# Mean nearest-neighbour distance, band gap and formation energy of crystals that contain sulfur

For 7 crystals that contain sulfur, we calculated the mean nearest-neighbour distance, band gap and formation energy with PBEsol as implemented in Quantum ESPRESSO. The column for mean atomic mass is derived from the formula, not from the calculations.

```
crystal	mean nearest-neighbour distance (Å)	band gap (eV)	mean atomic mass (u)	formation energy (eV/atom)
Mg3CdSe2S2 (Cmm2)	2.49	2.1	51	-1.1280
V2SiS2N2 (P-6m2)	2.06	0.0	32	-1.0041
Nb3CS2 (P-3m1)	2.38	0.0	59	-0.7628
ZnPbTeS (R3m)	2.61	0.5	108	-0.3275
Ge3SnS4 (Cmmm)	2.68	0.0	58	-0.3155
Ba2Au2CS (P-6m2)	2.68	0.0	119	-0.2086
CdHg3Te2S2 (Cmm2)	2.62	0.0	129	-0.2028
```

The mean nearest-neighbour distance mostly increases with the formation energy, so a higher formation energy usually means a larger mean nearest-neighbour distance. CdHg3Te2S2 and Ge3SnS4 run against this tendency. CdHg3Te2S2 has the higher formation energy of the two (-0.2028 eV/atom against -0.3155 eV/atom), yet its mean nearest-neighbour distance is smaller (2.62 Å against 2.68 Å). These calculations do not establish that every crystal considered here can be made. Some are known only on paper.